I computed band gaps for 10 crystals of three elements with HSEsol, using VASP. The results are in the table. Structural relaxation was done separately, with r2SCAN. Unlike the other columns, the mean atomic mass needs no calculation. The formula gives it.

```
crystal   structure  mean atomic mass (u)  band gap (eV)
MgTiO3          R-3                 24.03          5.135
MgCd2Se3     Cmc2_1                 81.01          2.067
Ag3NO4        P-43n                 50.20          1.339
TiSi2C3        P3m1                 23.34          1.310
NaLiSe2       P-3m1                 46.97          1.181
SrV2O6        Fm-3m                 31.72          0.815
Si6Ge5C        P31m                 45.31          0.660
Co4Si3Ge         R3                 49.08          0.000
Nb3VO8         Cmmm                 38.14          0.000
Al3Sb2As       Cmcm                 66.56          0.000
```

There is no obvious link between the mean atomic mass and the band gap in these data.